Films that contain oxygen: calculated ionisation energy, band gap and electron affinity

Using the unnamed code with HSEsol, we obtained the ionisation energy, band gap and electron affinity of 15 films that contain oxygen, listed below. The geometries used here come from earlier relaxations with PBE.

```
crystal           crystal structure                    film  ionisation energy (eV)  band gap (eV)  electron affinity (eV)
KLaHf2O6(100)                  Imm2                  11.7 Å                   6.950           5.24                   1.705
TiO2(110)                      C2/m                   7.2 Å                   8.459           4.35                   4.105
HfTiO4(001)                    P2/c                   7.7 Å                   7.127           3.88                   3.248
AgReO4(001)                  I4_1/a                   8.7 Å                   8.729           3.85                   4.879
TaVO5(100)                   Pmn2_1                   3.8 Å                   8.100           3.71                   4.389
LaAgO2(11-20)              P6_3/mmc                   9.6 Å                   4.925           3.57                   1.354
MgZn2O3(11-20)                 P3m1                   4.9 Å                   6.727           3.44                   3.284
MgTiO3(0001)                    R-3                   4.7 Å                   5.002           3.42                   1.584
La2AlFeO6(11-20)                R-3                  11.1 Å                   6.680           3.29                   3.394
ZnAlInO4(11-20)                 R3m                   6.6 Å                   7.277           3.18                   4.102
TiSiO4(100)                    Cmmm                  12.6 Å                   8.847           2.86                   5.982
SnSiO4(010)                       –  10 Å, O at the surface                   8.193           2.68                   5.509
MgZn2CdO4(110)                 Amm2                   7.7 Å                   6.234           1.95                   4.287
CoAgO2(11-20)              P6_3/mmc                   7.2 Å                   5.947           1.89                   4.054
AlInCu2O4(11-20)              P-3m1                   6.2 Å                   5.557           1.68                   3.878
```

The ionisation energy ranges from 4.925 eV for LaAgO2(11-20) to 8.847 eV for TiSiO4(100). The electron affinity and the ionisation energy broadly rise together: where the electron affinity is larger, the ionisation energy is mostly higher. MgZn2CdO4(110) and HfTiO4(001) go against this trend: MgZn2CdO4(110) has the larger electron affinity of the two (4.287 eV against 3.248 eV), yet its ionisation energy is lower (6.234 eV against 7.127 eV).